The table lists the calculated volumes per atom of 7 crystals that contain oxygen, obtained at the PBEsol level with Quantum ESPRESSO. No calculation was needed for the mean atomic mass, which followed from each formula.

| crystal | structure | volume per atom (Å³) | mean atomic mass (u) |
|---|---|---|---|
| Ge3Se4O2 | P1 | 22.467 | 63 |
| SnO2 | P3_221 | 16.444 | 50 |
| Sr2TiTaO6 | Fm-3m | 12.415 | 50 |
| Zn2CdO3 | Cm | 13.144 | 49 |
| MnAs2O6 | P-31m | 10.562 | 33 |
| Si2SnO6 | C2/c | 12.196 | 30 |
| LiTiO2 | R-3m | 8.838 | 22 |

The largest volume per atom belonged to Ge3Se4O2 (22.467 Å³), the smallest to LiTiO2 (8.838 Å³). The mean atomic mass and the volume per atom tended to go up together in this table. The tendency did not hold for Sr2TiTaO6 and Zn2CdO3. Although Sr2TiTaO6 had the higher mean atomic mass, 50 u against 49 u, its volume per atom was smaller (12.415 Å³ against 13.144 Å³).